Films that contain molybdenum: density of states near the Fermi level and work function

Here we have calculated the density of states near the Fermi level and work function for 7 films that contain molybdenum, using PBE as the method and SIESTA 5.4.2 as the program, and collected the results in a table. The structures used here were not relaxed with the same method but had been relaxed beforehand with LDA.

```json
[
  {"crystal": "TiTaWMo(010)", "crystal structure": "Cmm2", "film": "6.8 Å", "DOS within 0.2 eV of the Fermi level (states/eV per atom)": 1.228, "work function (eV)": 4.418},
  {"crystal": "Nb2W2Mo(100)", "crystal structure": "C2/m", "film": "12.9 Å", "DOS within 0.2 eV of the Fermi level (states/eV per atom)": 0.610, "work function (eV)": 3.104},
  {"crystal": "WMoN2(11-20)", "crystal structure": "P6_3/mmc", "film": "7.0 Å", "DOS within 0.2 eV of the Fermi level (states/eV per atom)": 0.563, "work function (eV)": 4.043},
  {"crystal": "Nb2W3Mo2(100)", "crystal structure": "C2/m", "film": "14.8 Å", "DOS within 0.2 eV of the Fermi level (states/eV per atom)": 0.694, "work function (eV)": 3.365},
  {"crystal": "TiMoN2(11-20)", "crystal structure": "P-6m2", "film": "4.3 Å", "DOS within 0.2 eV of the Fermi level (states/eV per atom)": 0.849, "work function (eV)": 3.584},
  {"crystal": "NbMo5(010)", "crystal structure": "Cmmm", "film": "6.7 Å", "DOS within 0.2 eV of the Fermi level (states/eV per atom)": 0.964, "work function (eV)": 4.407},
  {"crystal": "TiTaNbMo3(010)", "crystal structure": "Cmm2", "film": "4.5 Å", "DOS within 0.2 eV of the Fermi level (states/eV per atom)": 1.048, "work function (eV)": 4.196}
]
```

The density of states near the Fermi level and the work function generally go up together here: where the density of states near the Fermi level is higher, the work function is usually larger too. The comparison of Nb2W3Mo2(100) with WMoN2(11-20) goes against the trend. Although Nb2W3Mo2(100) has the higher density of states near the Fermi level of the two, 0.694 states/eV per atom rather than 0.563 states/eV per atom, its work function is smaller: 3.365 eV against 4.043 eV. Averaged over the 3 crystals that contain titanium, the density of states near the Fermi level is 1.042 states/eV per atom. For all the other crystals, the average is 0.708 states/eV per atom. Reading down the column, we find that the density of states near the Fermi level is highest for TiTaWMo(010), at 1.228 states/eV per atom, and lowest for WMoN2(11-20), at 0.563 states/eV per atom.